The following table covers 8 point defects in crystals that contain tin. The defect formation energy and maximum atomic spin moment given there were calculated in VASP 6.6.1 with PBE.

| crystal | crystal structure | defect | defect formation energy (eV) | max. spin moment of an atom (μB) |
|---|---|---|---|---|
| Mg2SiSnN4 | I-4 | Mg vacancy (site 2 of 2), cell of 39 atoms | 5.82 | 0.2 |
| CdSnO3 | C2/m | Sn vacancy, cell of 29 atoms | 9.96 | 0.7 |
| GeSnO4 | Pnc2 | Sn vacancy, cell of 23 atoms | 10.44 | 0.5 |
| AlCuSnO4 | Imma | Cu interstitial, cell of 29 atoms | 2.14 | 0.3 |
| MgCdSn2O6 | R3 | Cd vacancy, cell of 39 atoms | 5.36 | 0.3 |
| Tl2SnAs2S6 | P-3 | Tl vacancy, cell of 32 atoms | 1.65 | 0.1 |
| HfSn3O8 | Pmmm | Sn vacancy (site 3 of 3), cell of 23 atoms | 11.58 | 0.5 |
| Sn4Se7S | – | Sn vacancy (site 4 of 4), sheet, cell of 35 atoms | 3.86 | 0.3 |

The defect formation energy and the maximum atomic spin moment tend to rise together: crystals with a higher defect formation energy mostly show a larger maximum atomic spin moment. For the Mg vacancy in Mg2SiSnN4 and the Cu interstitial in AlCuSnO4 the tendency is reversed. The defect formation energy is 5.82 eV for the Mg vacancy in Mg2SiSnN4 and 2.14 eV for the Cu interstitial in AlCuSnO4, while the maximum atomic spin moment is 0.2 μB and 0.3 μB, so that the maximum atomic spin moment of the Mg vacancy in Mg2SiSnN4 is smaller despite its higher defect formation energy. At 11.58 eV, the defect formation energy of the Sn vacancy in HfSn3O8 is the highest in the table. That of the Tl vacancy in Tl2SnAs2S6, at 1.65 eV, is the lowest. Averaged over the 5 crystals that contain oxygen, the defect formation energy is 7.90 eV. For the remaining crystals it is 3.78 eV.